Films that contain calcium: ionisation energy, surface energy and electron affinity

With PBEsol in GPAW 26.7.0, the ionisation energy, surface energy and electron affinity were calculated for 15 films that contain calcium. The table collects the results.

| crystal | crystal structure | film | ionisation energy (eV) | surface energy (J/m²) | electron affinity (eV) |
|---|---|---|---|---|---|
| CaAlCuSb2(11-20) | P3m1 | 6.6 Å | 4.0 | 0.577 | 3.932 |
| CaYAsS(110) | P4/mmm | 11.4 Å | 4.0 | 0.655 | 3.729 |
| Ca3H2I4(100) | I4/mmm | 13.4 Å | 6.0 | 0.164 | 3.646 |
| CaLi4MgSi2(11-20) | R3m | 4.5 Å | 3.1 | 0.706 | 2.912 |
| CaMgTe2(11-20) | P3m1 | 7.1 Å | 5.3 | 0.326 | 2.849 |
| CaSe(110) | rock salt | 12.5 Å | 4.4 | 0.869 | 2.658 |
| CaBr2(001) | Pnnm | 4.3 Å | 7.4 | 0.232 | 2.590 |
| Ca3Ag3AsP2(10-10) | P-62m | 18.1 Å | 2.4 | 1.086 | 2.388 |
| Ca4P2O(100) | I4/mmm | 8.9 Å | 2.9 | 0.871 | 2.078 |
| CaH2(010) | Pnma | 3.5 Å | 5.1 | 0.657 | 1.871 |
| CaCl2(110) | fluorite | 11.7 Å | 6.2 | 0.291 | 1.790 |
| CaF2(001) | Pnma | 3.5 Å | 9.1 | 0.299 | 1.581 |
| CaHfO2F2(11-20) | R3m | 3.7 Å | 5.9 | 0.742 | 1.548 |
| BaCa2F6(10-10) | P-3m1 | 10.5 Å | 6.9 | 0.524 | 1.165 |
| SrCa2F6(100) | I4/mmm | 7.8 Å | 6.7 | 0.588 | 1.007 |

The highest surface energy in the table belongs to Ca3Ag3AsP2(10-10), at 1.086 J/m², and the lowest to Ca3H2I4(100), at 0.164 J/m². A higher surface energy usually comes with a lower ionisation energy in this table, with some exceptions. Not every pair follows this. CaHfO2F2(11-20) has a higher surface energy than CaAlCuSb2(11-20), 0.742 J/m² against 0.577 J/m², yet its ionisation energy is higher: 5.9 eV against 4.0 eV. Likewise, CaF2(001) has a higher surface energy than Ca3H2I4(100) (0.299 J/m² and 0.164 J/m², respectively), while its ionisation energy is higher than that of Ca3H2I4(100) (9.1 eV against 6.0 eV). With surface energy values of 0.577 J/m² and 0.588 J/m², CaAlCuSb2(11-20) and SrCa2F6(100) are almost alike in this respect. Their ionisation energy, however, differs clearly, at 4.0 eV and 6.7 eV.